Here we look at 14 crystals of space group Pm that contain sulfur. Their band gaps were calculated in VASP with LAK, and the table below shows the results. The crystal structures used here had been relaxed beforehand with r2SCAN. Only the mean atomic mass stands apart here, as it is obtained from the formula and not from the calculations.

| crystal | mean atomic mass (u) | band gap (eV) |
|---|---|---|
| ZnCd2HgS4 | 77.38 | 1.5 |
| Nb2Mo2Se3S3 | 71.08 | 0.0 |
| Cd4Te2SeS | 101.98 | 0.8 |
| MgHg3S4 | 94.29 | 0.8 |
| Zn6TeSe3S2 | 68.41 | 1.7 |
| Nb2Mo2SeS5 | 61.70 | 0.0 |
| Nb2Mo2Se5S | 80.46 | 0.0 |
| Mg5ZnTeSe3S2 | 51.29 | 2.4 |
| Mg3Zn3TeSe3S2 | 58.14 | 2.1 |
| MgZn5TeSe3S2 | 64.99 | 1.7 |
| Mg6TeSe3S2 | 47.87 | 2.8 |
| MgZn3S4 | 43.59 | 3.4 |
| Mg3Zn5S8 | 41.02 | 3.6 |
| TaNbS5 | 62.02 | 0.0 |

On the whole, the band gap falls as the mean atomic mass rises: where the mean atomic mass is higher, the band gap is usually smaller. Contrary to this tendency, ZnCd2HgS4 has a higher mean atomic mass than Nb2Mo2SeS5 (77.38 u against 61.70 u), while its band gap is larger (1.5 eV against 0.0 eV). Compare also Cd4Te2SeS with Nb2Mo2Se3S3. Although Cd4Te2SeS has the higher mean atomic mass, 101.98 u as opposed to 71.08 u, the band gap of Cd4Te2SeS is larger: 0.8 eV against 0.0 eV for Nb2Mo2Se3S3.